**Density of states near the Fermi level and maximum atomic spin moment computed for crystals of three elements**

The table listed the density of states near the Fermi level and maximum atomic spin moment of 12 crystals of three elements, calculated with PBEsol in SIESTA 5.4.2. Before these calculations, all structures had been relaxed using PBE. The mean atomic mass came from the formula alone and needed no calculation.

| crystal | structure | DOS within 0.2 eV of the Fermi level (states/eV per atom) | max. spin moment of an atom (μB) | mean atomic mass (u) |
|---|---|---|---|---|
| FeMoB2 | I4_1md | 0.4 | 1.751 | 43.4 |
| TlFeO3 | R-3c | 0.5 | 2.846 | 61.6 |
| HfVGe2 | R-3m | 0.7 | 0.837 | 93.7 |
| TiTaO4 | P-4m2 | 0.7 | 0.688 | 48.8 |
| FeNiGe2 | Pmc2_1 | 0.8 | 1.397 | 64.9 |
| CsCuCl3 | P6_3/mmc | 0.9 | 0.478 | 60.6 |
| Mn6GaBi | P-6m2 | 1.0 | 1.994 | 76.0 |
| Mn3CoB2 | Fmm2 | 1.1 | 1.276 | 40.9 |
| ScHf2V | Pmm2 | 1.1 | 1.492 | 113.2 |
| Ru4SiGe | P-6m2 | 1.3 | 0.626 | 84.2 |
| MnCoNi6 | C2/m | 1.3 | 3.104 | 58.3 |
| FeCoNi | I4mm | 1.3 | 2.782 | 57.8 |

Of the crystals listed, MnCoNi6 had the largest maximum atomic spin moment, 3.104 μB, and CsCuCl3 had the smallest maximum atomic spin moment, 0.478 μB. The maximum atomic spin moment and the mean atomic mass showed no evident connection among these crystals.